## Calculated volume per atom and density of states near the Fermi level of crystals of space group Pmmm

The values below are calculated with PBEsol in VASP and cover the volume per atom and density of states near the Fermi level of 15 crystals of space group Pmmm.

| crystal | volume per atom (Å³) | DOS within 0.2 eV of the Fermi level (states/eV per atom) |
|---|---|---|
| Ta3Mo5 | 16.1 | 0.5 |
| InNi3 | 12.6 | 1.1 |
| CdHg2SnTe4 | 27.9 | 0.4 |
| Fe3NiO4 | 9.5 | 0.8 |
| Hf2TiNbN4 | 10.7 | 0.4 |
| VNiPt | 12.7 | 0.8 |
| Cu3Pd3Si2 | 12.8 | 0.5 |
| Nb2GaRh | 15.5 | 0.6 |
| BaSrNbPbO6 | 15.2 | 0.1 |
| Zr2HfNbSi4 | 16.9 | 0.5 |
| Al2Cu | 14.3 | 0.3 |
| NbW2Mo | 16.0 | 0.4 |
| Al5Ir | 15.0 | 0.4 |
| Nb4AlGa3 | 16.1 | 0.5 |
| CdGeB4 | 10.5 | 0.2 |

We find no clear connection between the density of states near the Fermi level and the volume per atom of these crystals. With 27.9 Å³, CdHg2SnTe4 tops the table in volume per atom, and Fe3NiO4 comes last with 9.5 Å³.